Below are 19 crystals of four elements. The density, volume per atom and phonon-limited resistivity at 300 K in the table come from r2SCAN calculations run in the unnamed plane-wave code.

```
crystal               density (g/cm³)  volume per atom (Å³)  resistivity from phonons at 300 K (μΩ cm)
Zr3Al3Cu2Rh (P-62m)               6.4                16.788                                      57.60
TaAlCoRh (P4mm)                  11.4                13.508                                      17.69
TiVWSi6 (P2)                      6.3                13.251                                      38.97
TiTa2AlC2 (P6_3/mmc)              9.9                12.912                                      20.22
ZrTaCN (P3m1)                    10.7                11.586                                      23.53
HfMoPC (P3m1)                     9.6                13.743                                      70.22
TiNbAlC (P-3m1)                   5.2                14.221                                      20.15
Zr3Al3Cu2Pd (P-62m)               6.4                16.899                                      43.41
ZrNb2VN4 (P3m1)                   7.6                10.457                                      40.73
Al3NiCuIr (P4mm)                  8.6                12.687                                       9.75
Nb2W2CN (P4mm)                   12.6                12.731                                      23.28
K2NbRuO6 (Fm-3m)                  5.0                12.135                                      22.85
TaWMoP3 (R3)                     10.3                14.870                                      16.46
ZrTaNbSi6 (P2)                    6.5                15.114                                      16.14
Al4CoNi2Cu (Pmmm)                 6.1                11.893                                      10.95
Ti3TaAl2N2 (P3m1)                 6.4                13.239                                      25.50
ZrTiSi2Ge2 (F222)                 5.8                16.186                                      15.92
ZrHf3Al2C2 (P3m1)                 8.7                16.751                                      17.41
TiTaCN (Pmm2)                     9.8                10.756                                      83.75
```

For this set, knowing the density tells you little about the phonon-limited resistivity at 300 K. The extremes of the phonon-limited resistivity at 300 K are TiTaCN at 83.75 μΩ cm and Al3NiCuIr at 9.75 μΩ cm.